The table below lists the volume per atom, band gap and formation energy of 6 crystals of space group Imma, all calculated with PBEsol in Quantum ESPRESSO 7.5.

| crystal | volume per atom (Å³) | band gap (eV) | formation energy (eV/atom) |
|---|---|---|---|
| MgGa2O4 | 10.139 | 2.66 | −2.22 |
| AlGaO3 | 9.165 | 2.00 | −2.40 |
| Li2HSCl | 18.625 | 3.70 | −1.19 |
| Nb2CN | 10.783 | 0.00 | −0.95 |
| TiVRe | 15.054 | 0.00 | −0.29 |
| Zr2CN | 12.261 | 0.00 | −1.50 |

Across the table, volumes per atom run from 9.165 Å³ for AlGaO3 to 18.625 Å³ for Li2HSCl. Sorting the table by volume per atom reveals a broad trend: crystals with a larger volume per atom mostly have a higher formation energy too. Li2HSCl and Nb2CN do not fit the pattern. The volume per atom of Li2HSCl, 18.625 Å³, is larger than that of Nb2CN, 10.783 Å³, but its formation energy is lower: −1.19 eV/atom versus −0.95 eV/atom.